### Films with (0001) faces: mean nearest-neighbour distance, surface energy and maximum atomic spin moment

The workflow computed mean nearest-neighbour distance, surface energy and maximum atomic spin moment for 7 films with (0001) faces. It used PBE as the method and VASP as the program. The results are collected in the following table.

\begin{tabular}{lrrrrr}
\hline
crystal & crystal structure & film & mean nearest-neighbour distance (Å) & surface energy (J/m²) & max. spin moment of an atom (μB) \\
\hline
Fe2Ni(0001) & P-3m1 & 12.3 Å & 2.407 & 2.2 & 3.0 \\
Ni(0001) & hcp & 12.3 Å & 2.474 & 1.8 & 0.7 \\
Co(0001) & hcp & 12.1 Å & 2.431 & 2.1 & 1.7 \\
Mn3Sn(0001) & P6\_3/mmc & 6.5 Å & 2.700 & 1.5 & 3.4 \\
Sm(0001) & hcp & 6.1 Å & 3.678 & 0.6 & 5.7 \\
Gd2O3(0001) & P-3m1 & 11.9 Å & 2.327 & 0.7 & 6.8 \\
Gd(0001) & hcp & 5.8 Å & 3.412 & 0.8 & 7.0 \\
\hline
\end{tabular}

In this table, a larger maximum atomic spin moment tends to go with a lower surface energy. The tendency has exceptions. Fe2Ni(0001) and Ni(0001) are an example of an exception. Although the maximum atomic spin moment of Fe2Ni(0001) is larger, at 3.0 μB against 0.7 μB, its surface energy is higher, at 2.2 J/m² against 1.8 J/m². The maximum atomic spin moment is largest for Gd(0001) (7.0 μB) and smallest for Ni(0001) (0.7 μB).